Films with (110) faces: electron affinity, minimum direct gap and ionisation energy

I calculated the electron affinity, minimum direct gap and ionisation energy of 12 films with (110) faces with HSE06, using VASP, and collected the results in the following table. The atomic positions and cell shapes came from an earlier relaxation with r2SCAN.

```
crystal       crystal structure    film  electron affinity (eV)  minimum direct gap (eV)  ionisation energy (eV)
YN(110)               rock salt   6.9 Å                     1.7                     1.71                   3.375
HgTe(110)           zinc blende   6.9 Å                     4.0                     1.37                   5.332
HfNiGe(110)        half-Heusler  12.3 Å                     3.8                     0.64                   4.186
ZnSnAs2(110)              I-42d  10.3 Å                     4.3                     1.07                   5.245
ThSiO4(110)            I4_1/amd  10.1 Å                     2.3                     5.81                   8.078
LaVO4(110)             I4_1/amd  10.5 Å                     3.7                     4.41                   8.153
ScInN2(110)              P4/mmm   6.8 Å                     3.6                     1.34                   4.134
PbSe(110)             rock salt   8.8 Å                     3.3                     1.79                   5.038
PbO2(110)                rutile  10.6 Å                     7.4                     0.90                   8.046
ScN(110)            zinc blende   8.6 Å                     1.8                     2.66                   4.130
CuSi2N3(110)             Cmc2_1  14.2 Å                     2.0                     3.51                   5.510
ZnSnSb2(110)              I-42d   8.9 Å                     4.3                     1.15                   4.865
```

- Crystals with a larger electron affinity tended to have a smaller minimum direct gap.
- The trend was broken by LaVO4(110) and YN(110): although the electron affinity of LaVO4(110) (3.7 eV) was larger than that of YN(110) (1.7 eV), its minimum direct gap (4.41 eV) was larger than that of YN(110) (1.71 eV).
- A second departure from the tendency appeared for ZnSnSb2(110) against HfNiGe(110). The larger electron affinity belonged to ZnSnSb2(110) (4.3 eV, compared with 3.8 eV for HfNiGe(110)), but the minimum direct gap we calculated for ZnSnSb2(110) (1.15 eV) is larger than that for HfNiGe(110) (0.64 eV).